Computed band gaps for a set of crystals that contain scandium

We calculate the band gaps of 16 crystals that contain scandium with PBE, using FLEUR MaX-R8.1, and collect the results in the table below. The structures come from an earlier relaxation with PBEsol, not with the method used here. You do not need a calculation for the mean atomic mass, since the formula already gives it. Band gaps from PBE usually come out smaller than measured ones.

<table>
<tr><th>crystal</th><th>band gap (eV)</th><th>mean atomic mass (u)</th></tr>
<tr><td>ScAlMgO4 (R3m)</td><td>4.390</td><td>22.89</td></tr>
<tr><td>Sc2O3 (R-3c)</td><td>4.236</td><td>27.58</td></tr>
<tr><td>Sc2O3 (P-3m1)</td><td>3.487</td><td>27.58</td></tr>
<tr><td>YScAl2O6 (I-42m)</td><td>3.037</td><td>28.38</td></tr>
<tr><td>ScInO3 (C2/m)</td><td>2.979</td><td>41.55</td></tr>
<tr><td>ScTaO4 (P-4m2)</td><td>2.640</td><td>48.32</td></tr>
<tr><td>Sc2GaIn3N6 (Cm)</td><td>1.400</td><td>49.01</td></tr>
<tr><td>ScInCu2O4 (C2/m)</td><td>1.193</td><td>43.86</td></tr>
<tr><td>Sc2AlInN4 (I4/mmm)</td><td>0.794</td><td>35.97</td></tr>
<tr><td>Sc4GaN5 (R-3m)</td><td>0.362</td><td>31.96</td></tr>
<tr><td>ScNiBi (half-Heusler)</td><td>0.198</td><td>104.21</td></tr>
<tr><td>La2ScIn9 (P-3m1)</td><td>0.000</td><td>113.01</td></tr>
<tr><td>ScAs (rock salt)</td><td>0.000</td><td>59.94</td></tr>
<tr><td>Sc3Hf (P-6m2)</td><td>0.000</td><td>78.34</td></tr>
<tr><td>ScGe (Cmcm)</td><td>0.000</td><td>58.79</td></tr>
<tr><td>ScSe (rock salt)</td><td>0.000</td><td>61.96</td></tr>
</table>

You can see a tendency for the band gap to be smaller where the mean atomic mass is higher. ScTaO4 and Sc4GaN5 go against the tendency. The mean atomic mass of ScTaO4 is higher (48.32 u, compared with 31.96 u), and still its band gap is larger: 2.640 eV compared with 0.362 eV.